Here we have calculated the change in volume per atom and distance to the site's neighbours for 16 point defects in crystals that contain tin, using r2SCAN as the method and VASP as the program, and collected the results in a table.

| crystal | crystal structure | defect | change in volume (%) | mean distance to neighbours (Å) |
|---|---|---|---|---|
| Ba2TiSnO6 | Fm-3m | Hf-doped, cell of 40 atoms | 0.22 | 2.082 |
| Ni20Sn3B6 | Fm-3m | Fe-doped, cell of 29 atoms | 0.54 | 2.097 |
| Si5SnC6 | R3 | 20% Sb | 9.08 | 2.132 |
| ZnSnN2 | R3m | O-doped, cell of 28 atoms | 1.09 | 2.188 |
| SnC | zinc blende | 12.5% N | 0.45 | 2.203 |
| SiGeSn | P3m1 | 12.5% Ga | -2.18 | 2.436 |
| SnS2 | Fd-3m | Ti-doped, cell of 24 atoms | -1.70 | 2.475 |
| SiGe3Sn4 | P3m1 | Ag-doped, cell of 32 atoms | -1.13 | 2.515 |
| ZnSnSeC | I2_12_12_1 | 25% As | -0.61 | 2.547 |
| Si4Ge3Sn5 | P3m1 | Al-doped, cell of 36 atoms | 0.05 | 2.571 |
| Si3Ge3Sn2 | P3m1 | 25% In | -0.36 | 2.603 |
| Sn | diamond | 12.5% Fe | -5.76 | 2.648 |
| GeSnTeS | R3m | 25% P | -2.75 | 2.833 |
| Sn2TeS | R-3m | P-doped, cell of 28 atoms | -0.90 | 2.840 |
| SnPb4S5 | R-3m | 6.25% Ga | -1.48 | 2.919 |
| SnTe | rock salt | Ge-doped, cell of 32 atoms | -2.64 | 2.924 |

Of all the crystals listed, Ge-doped SnTe has the largest distance to the site's neighbours (2.924 Å) and Hf-doped Ba2TiSnO6 the smallest (2.082 Å). There is a clear inverse trend between the change in volume per atom and the distance to the site's neighbours. On the whole, the crystals with a larger change in volume per atom show a smaller distance to the site's neighbours. We should not expect the rule to hold for every pair. For Si3Ge3Sn2 with 25% In and SiGeSn with 12.5% Ga, the change in volume per atom values are -0.36 % and -2.18 %, so Si3Ge3Sn2 with 25% In has the larger one, but the distance to the site's neighbours values are 2.603 Å and 2.436 Å, and the distance to the site's neighbours of Si3Ge3Sn2 with 25% In is larger. Averaged over the 3 crystals that contain tellurium, the distance to the site's neighbours is 2.866 Å. For all the other crystals, the average is 2.417 Å.